Here are 10 point defects in crystals that contain aluminium. For each one we give the distance to the site's neighbours, change in volume per atom and density of states near the Fermi level, calculated with r2SCAN in VASP.

| crystal | crystal structure | defect | mean distance to neighbours (Å) | change in volume (%) | DOS within 0.4 eV of the Fermi level (states/eV per atom) |
|---|---|---|---|---|---|
| LaAl3Pd2 | P6/mmm | 5.56% In | 2.7995 | 1.038 | 0.455 |
| Ti2AlN | P6_3/mmc | 25% Si | 2.8167 | -1.535 | 0.422 |
| Al5Mo | R-3c | 10% Ga | 2.7826 | 0.142 | 0.234 |
| AlBSb2 | R3m | Si-doped, cell of 28 atoms | 2.6925 | 3.048 | 0.159 |
| CaAl2 | cubic Laves | Pb-doped, cell of 24 atoms | 2.9808 | 2.351 | 0.444 |
| Al5Co2 | P6_3/mmc | Hg-doped, cell of 28 atoms | 2.6515 | 2.577 | 0.333 |
| AlNi | CsCl type | Zn-doped, cell of 32 atoms | 2.4999 | 0.030 | 0.443 |
| Al13Os4 | C2/m | 7.69% Ga | 2.7411 | 0.070 | 0.227 |
| Al5Ni2 | P6_3/mmc | Co-doped, cell of 28 atoms | 2.4180 | -0.326 | 0.331 |
| TiNbAlC | P-3m1 | 12.5% N | 2.1728 | -0.478 | 0.329 |

There is no clear link between the distance to the site's neighbours and the change in volume per atom here. The distance to the site's neighbours of LaAl3Pd2 with 5.56% In is 2.7995 Å, that of Ti2AlN with 25% Si is 2.8167 Å. These are close. Yet the change in volume per atom is 1.038 % for LaAl3Pd2 with 5.56% In and -1.535 % for Ti2AlN with 25% Si. Si-doped AlBSb2 has the largest change in volume per atom in the table, at 3.048 %. Ti2AlN with 25% Si has the smallest change in volume per atom, at -1.535 %.